Crystals of space group R3m that contain chlorine and their calculated density, volume per atom, minimum direct gap and effective electron mass

The table below lists the density, volume per atom, minimum direct gap and effective electron mass of 6 crystals of space group R3m that contain chlorine, as calculated with PBE in GPAW.

```
crystal,density (g/cm³),volume per atom (Å³),minimum direct gap (eV),electron mass (mₑ)
CsLiBrCl,3.419,30.985,4.2,0.41
NaAgBrCl,4.189,24.403,2.3,0.31
Sr2ClF3,3.576,20.718,5.8,0.50
Sr2IBrCl2,3.534,35.471,4.3,0.36
Cs2GaTlCl3F3,4.400,26.543,1.8,0.46
AlAuAsCl,5.352,25.933,0.9,0.22
```

The two properties tend to move in opposite directions: where the density is higher, the minimum direct gap is usually smaller. Not every pair fits the tendency. The density of Sr2ClF3 (3.576 g/cm³) is higher than that of CsLiBrCl (3.419 g/cm³), but the minimum direct gap of Sr2ClF3, 5.8 eV, is larger than the 4.2 eV found for CsLiBrCl. For the 3 entries that contain bromine, the density averages 3.714 g/cm³, compared with 4.443 g/cm³ for all other entries.